# Point defects in crystals that contain zirconium, with calculated maximum shift of a host atom and defect formation energy

Listed here are 10 point defects in crystals that contain zirconium together with their maximum shift of a host atom and defect formation energy. The values were computed with r2SCAN+D3(BJ) in VASP 6.6.1.

```
crystal     crystal structure                                               defect  max. shift of a host atom (Å)  defect formation energy (eV)
Zr2HfS6                 P-3m1                  Zr-on-Hf antisite, cell of 36 atoms                          0.022                          0.08
ZrTaSnSe6                P3m1                  Sn-on-Zr antisite, cell of 36 atoms                          0.033                          3.99
ZrTi2S6                 P-3m1            S vacancy (site 1 of 3), cell of 35 atoms                          0.035                          3.72
ZrHfSeS3                 P3m1            S vacancy (site 2 of 3), cell of 23 atoms                          0.082                          4.72
ZrBrN                    Pmmn                         Br vacancy, cell of 23 atoms                          0.106                          4.23
ZrHf2Se2S4               C2/m                    Zr interstitial, cell of 28 atoms                          0.123                         −1.56
ZrSeS                    C2/m                    Zr interstitial, cell of 37 atoms                          0.128                         −1.83
ZrO2                CdI2 type                    Li interstitial, cell of 28 atoms                          0.368                         −1.06
ZrHfTe2S2                  Pm  S vacancy (next to 2 Hf and 1 Zr), cell of 23 atoms                          0.403                          4.51
ZrHf3SeS7                  Cm           Hf vacancy (site 3 of 3), cell of 23 atoms                          0.913                          7.64
```

The highest defect formation energy in the table is that of the Hf vacancy in ZrHf3SeS7, at 7.64 eV, and the lowest is that of the Zr interstitial in ZrSeS, at −1.83 eV. A plot of the maximum shift of a host atom against the defect formation energy for these crystals would show no clear trend.

The defects considered carry no charge, and the pure elements serve as the reference for added or removed atoms.